**Crystals that contain gallium: minimum direct gaps**

Calculations with B3LYP in PySCF gave the minimum direct gaps listed here for 15 crystals that contain gallium. Before these calculations, all structures had been relaxed with PBE. The column of mean atomic mass is derived from the formula alone and involves no calculation.

| crystal | structure | mean atomic mass (u) | minimum direct gap (eV) |
|---|---|---|---|
| AlGaBi2 | P-4m2 | 128.67 | 0.483 |
| GaInSbAs | P3m1 | 95.31 | 0.530 |
| Al3GaSb4 | P-43m | 79.71 | 1.739 |
| Ga4As3P | P-43m | 66.83 | 1.587 |
| GaAlAs2 | P-4m2 | 61.64 | 2.061 |
| Ga2AsP | P3m1 | 61.34 | 1.717 |
| AlGa2SbP2 | P3m1 | 58.36 | 0.700 |
| Ga3AsP2 | P3m1 | 57.67 | 2.029 |
| AlGa2AsP2 | P3m1 | 50.55 | 2.424 |
| GaP | wurtzite | 50.35 | 2.448 |
| GaN | zinc blende | 41.87 | 3.016 |
| GaN | wurtzite | 41.87 | 3.179 |
| GaAlP2 | P-4m2 | 39.66 | 3.093 |
| GaAlN2 | P-4m2 | 31.18 | 4.377 |
| GaAlN2 | P3m1 | 31.18 | 4.264 |

Of all entries, GaAlN2 (P-4m2) has the largest minimum direct gap (4.377 eV) and AlGaBi2 the smallest (0.483 eV). Where the mean atomic mass is higher, the minimum direct gap is mostly smaller. Al3GaSb4 departs from this pattern relative to AlGa2SbP2. Its mean atomic mass is higher, 79.71 u against 58.36 u, while its minimum direct gap is larger, 1.739 eV against 0.700 eV. Going down the group gives a minimum direct gap that falls throughout: GaAlN2 (P-4m2) 4.377 eV, GaAlP2 3.093 eV, GaAlAs2 2.061 eV. Averaged over the 4 crystals that contain nitrogen, the minimum direct gap is 3.709 eV. For the rest it is 1.710 eV.